The table lists the band gap, surface energy, ionisation energy and electron affinity of 9 films with (010) faces. All values were calculated with r2SCAN in GPAW.

| crystal | crystal structure | film | band gap (eV) | surface energy (J/m²) | ionisation energy (eV) | electron affinity (eV) |
|---|---|---|---|---|---|---|
| Y2O3(010) | Pccn | 6.1 Å | 3.21 | 1.09 | 6.0 | 2.737 |
| Pb4Te2SeS(010) | C2/m | 4.4 Å | 1.68 | 0.21 | 4.9 | 3.271 |
| GeSnN2(010) | Ima2 | 7.7 Å | 1.42 | 1.16 | 4.8 | 3.343 |
| Al4Sb2AsP(010) | Cm | 8.3 Å | 1.24 | 0.66 | 5.4 | 4.125 |
| AlIn2Sb3(010) | Imm2 | 13.6 Å | 1.07 | 0.47 | 4.8 | 3.754 |
| Al2InBi2As(010) | Cm | 8.9 Å | 0.98 | 0.44 | 4.7 | 3.716 |
| Al2InSb3(010) | Imm2 | 20.2 Å | 0.86 | 0.64 | 4.9 | 4.087 |
| In3SbP2(010) | Imm2 | 6.4 Å | 0.32 | 0.72 | 4.7 | 4.414 |
| B3SbAs2(010) | Imm2 | 20.9 Å | 0.17 | 1.62 | 4.8 | 4.658 |

In most cases, a larger band gap goes with a smaller electron affinity. There may be exceptions. An exception is Al4Sb2AsP(010). Its band gap is larger than that of Al2InBi2As(010), at 1.24 eV against 0.98 eV. Its electron affinity is larger, though, at 4.125 eV against 3.716 eV. The mean electron affinity is 4.208 eV for the 5 crystals that contain antimony. It is 3.267 eV for the other crystals. Of all the crystals, B3SbAs2(010) has the largest electron affinity (4.658 eV). Y2O3(010) has the smallest electron affinity (2.737 eV).